**Debye temperature and elastic constant C12 across crystals of space group P3m1 that contain nitrogen**

Here we report the Debye temperature and elastic constant C12 for 13 crystals of space group P3m1 that contain nitrogen, all calculated with SevenNet-0 using SevenNet.

| crystal | elastic Debye temperature (K) | C12 (GPa) |
|---|---|---|
| AlGaB2N4 | 843 | 196.0 |
| ZrWN | 340 | 146.8 |
| HfTiNbN3 | 465 | 211.1 |
| Zr4Hf2CN5 | 494 | 183.4 |
| AlWN2 | 330 | 134.2 |
| GaAlN2 | 679 | 144.8 |
| Ta2NbCN2 | 486 | 167.3 |
| AlGa2N3 | 629 | 127.5 |
| Hf2TiCN2 | 486 | 168.2 |
| ZrTiMoN3 | 433 | 197.0 |
| AlBPN | 555 | 91.5 |
| VW7N8 | 445 | 308.2 |
| ScGaIn4N6 | 383 | 94.5 |

At 843 K, the Debye temperature of AlGaB2N4 is the highest in the table. AlWN2 sits at the other end with 330 K. Across these crystals, the Debye temperature and the elastic constant C12 do not relate in any obvious pattern. The mean Debye temperature is 634 K among the 4 crystals that contain gallium and 448 K among the others.